Band gap and ionisation energy of single layers

For 11 single layers, the table gives the band gap and ionisation energy as calculated with LDA in SIESTA 5.4.2. The geometries used here were relaxed with PBE beforehand.

```
crystal        band gap (eV)  ionisation energy (eV)
ZnPb2O3                  2.1                   4.247
Bi2Sb2Te2SeS3            0.4                   5.634
MoSeS                    1.5                   5.899
Al4Ga2Se3S3              2.0                   5.943
Al2SeS                   1.9                   5.956
Al2Ga4Se3S3              2.1                   5.990
WMo2S6                   1.6                   6.105
WMoS4                    1.7                   6.125
GaS                      2.3                   6.353
GaInS2                   1.8                   6.439
InS                      1.6                   6.487
```

Across these crystals, ionisation energy and band gap do not follow each other in any clear way. InS tops the table in ionisation energy with 6.487 eV, while ZnPb2O3 is at the bottom with 4.247 eV.